This table gives the longitudinal speed of sound, elastic constant C33 and maximum zone-centre phonon frequency without LO shift of 10 crystals of space group I4/mcm. All values were calculated with PBEsol using the unnamed code.

| crystal | longitudinal speed of sound (km/s) | C33 (GPa) | max. phonon at Γ, no LO shift (cm⁻¹) |
|---|---|---|---|
| FeBi2 | 3.10 | 128 | 126.9 |
| Th2Cu | 3.26 | 116 | 145.7 |
| Th2Pd | 3.18 | 119 | 148.7 |
| Th2Zn | 3.24 | 107 | 158.8 |
| RuSn2 | 4.85 | 223 | 235.4 |
| RbInS2 | 3.27 | 92 | 330.1 |
| VMo4Si2Ge | 6.96 | 402 | 409.9 |
| CuIr2 | 4.39 | 440 | 462.2 |
| SrTiO3 | 7.78 | 344 | 820.5 |
| SrB2C2 | 8.31 | 153 | 1258.5 |

Crystals with a higher longitudinal speed of sound tend to have a higher maximum zone-centre phonon frequency without LO shift as well, although the trend is not without exceptions. For Th2Cu and Th2Pd, the trend is reversed: Th2Cu has the higher longitudinal speed of sound of the two (3.26 km/s and 3.18 km/s), but the maximum zone-centre phonon frequency without LO shift of Th2Cu (145.7 cm⁻¹) is lower than that of Th2Pd (148.7 cm⁻¹).